I ran rSCAN calculations in GPAW 26.7.0 for 14 crystals of two elements. The table gives the resulting elastic constant C12 and mean nearest-neighbour distance for each of them.

```
crystal             C12 (GPa)  mean nearest-neighbour distance (Å)
RbI (rock salt)             3                                3.700
BaTe (rock salt)            9                                3.538
TlI (rock salt)             4                                3.520
RbBr (rock salt)            4                                3.458
TlBr (rock salt)            7                                3.333
PbTe (rock salt)            6                                3.266
LaZn (CsCl type)           37                                3.249
PbSe (rock salt)           13                                3.087
AlSb (zinc blende)         40                                2.671
CuI (zinc blende)          37                                2.620
InP (zinc blende)          53                                2.552
AlAs (zinc blende)         55                                2.459
CuBr (zinc blende)         45                                2.455
InN (rock salt)           134                                2.324
```

- On the whole, mean nearest-neighbour distance falls as elastic constant C12 rises in this table, though not in every case.
- Compare BaTe with RbBr: with elastic constant C12 values of 9 GPa and 4 GPa, the elastic constant C12 of BaTe is higher. Its mean nearest-neighbour distance, however, is larger, at 3.538 Å against 3.458 Å.
- The elastic constant C12 ranges from 3 GPa for RbI up to 134 GPa for InN.